## Crystals that contain magnesium, calculated band gap and volume per atom

Calculated values (r2SCAN, VASP 6.6.1) of the band gap and volume per atom are tabulated for 10 crystals that contain magnesium.

```
crystal             band gap (eV)  volume per atom (Å³)
Mg2Ge2Te3Se3 (Cm)            0.00                27.665
Mg2Pb (CdI2 type)            0.00                25.168
Mg3PbB (Pm-3m)               0.00                20.032
Mg2ZnCd3S6 (P2/m)            0.75                19.268
MgSnO3 (P4mm)                1.90                13.660
Sr2MgTeO6 (P4/mmm)           0.00                12.925
Mg2HfGeO6 (Cc)               3.85                12.645
KLaMgH6 (P3m1)               3.25                11.701
MgB2C2 (Pnnm)                1.60                 9.172
Mg2SiO4 (Pbam)               5.53                 8.757
```

Mg2Ge2Te3Se3 has the largest volume per atom (27.665 Å³) and Mg2SiO4 the smallest volume per atom (8.757 Å³). As a rule, the volume per atom falls as the band gap rises in this table. Against the tendency, the volume per atom of Mg2ZnCd3S6 is larger than that of Sr2MgTeO6 (19.268 Å³ against 12.925 Å³), although Mg2ZnCd3S6 has the larger band gap (0.75 eV against 0.00 eV). A further exception is found for Mg2HfGeO6 and MgB2C2: Mg2HfGeO6 has the larger band gap (3.85 eV against 1.60 eV), yet its volume per atom is larger than that of MgB2C2 (12.645 Å³ against 9.172 Å³). The 4 crystals that contain oxygen have a mean volume per atom of 11.997 Å³, the others one of 18.834 Å³.